Each row of the table is one of 18 crystals that contain indium, with its shear modulus, elastic constant C33 and Debye temperature as obtained from PET-OMat-S calculations in UPET 0.3.1. Calculations of this kind do not show whether all of these crystals can be made, and some of them exist only on paper.

\begin{tabular}{lrrr}
\hline
crystal & shear modulus (GPa) & C33 (GPa) & elastic Debye temperature (K) \\
\hline
Al4InN5 (R-3m) & 155.90 & 508 & 852.68 \\
InSiCN (P3m1) & 106.35 & 406 & 621.23 \\
InCo2 (P6\_3/mmc) & 23.10 & 288 & 222.46 \\
InCo3O6 (R3) & 98.06 & 265 & 597.83 \\
ScAl2In3N6 (P31m) & 69.15 & 256 & 501.09 \\
Ga2InN3 (I-4m2) & 83.78 & 219 & 513.60 \\
InNiAu2 (P4/mmm) & 28.49 & 154 & 187.60 \\
Y4AlInN6 (P3m1) & 36.97 & 135 & 363.06 \\
Ga4In2Sb3As3 (P3m1) & 26.73 & 99 & 243.06 \\
Al2Ga2InSb5 (R3m) & 24.77 & 89 & 235.99 \\
InAgAu4Sn6 (P3m1) & 10.29 & 82 & 119.85 \\
InAlSb2 (R3m) & 21.58 & 82 & 218.69 \\
AlGaIn2Sb4 (R3m) & 21.16 & 79 & 211.21 \\
Al2InSb2As (I-4m2) & 25.83 & 70 & 255.37 \\
CaLaIn2 (I4/mmm) & 21.92 & 63 & 209.98 \\
In3Sb2P (I-4m2) & 22.22 & 62 & 213.89 \\
LiInS2 (I-42d) & 17.48 & 54 & 267.41 \\
Ga2InBi3 (I-4m2) & 15.34 & 46 & 151.56 \\
\hline
\end{tabular}

- As a general tendency, the elastic constant C33 and the shear modulus rise together: crystals whose elastic constant C33 is higher usually have a higher shear modulus.
- This does not hold for InCo2 and Y4AlInN6. Although InCo2 has the higher elastic constant C33 of the two (288 GPa against 135 GPa), its shear modulus is lower, at 23.10 GPa against 36.97 GPa.
- A further exception concerns InAgAu4Sn6 and In3Sb2P. InAgAu4Sn6 has the higher elastic constant C33 of the two (82 GPa against 62 GPa), yet its shear modulus of 10.29 GPa is lower than the 22.22 GPa of In3Sb2P.
- Taken together, the 5 crystals in the table that contain nitrogen have a mean elastic constant C33 of 305 GPa. For the other crystals, the mean is 110 GPa.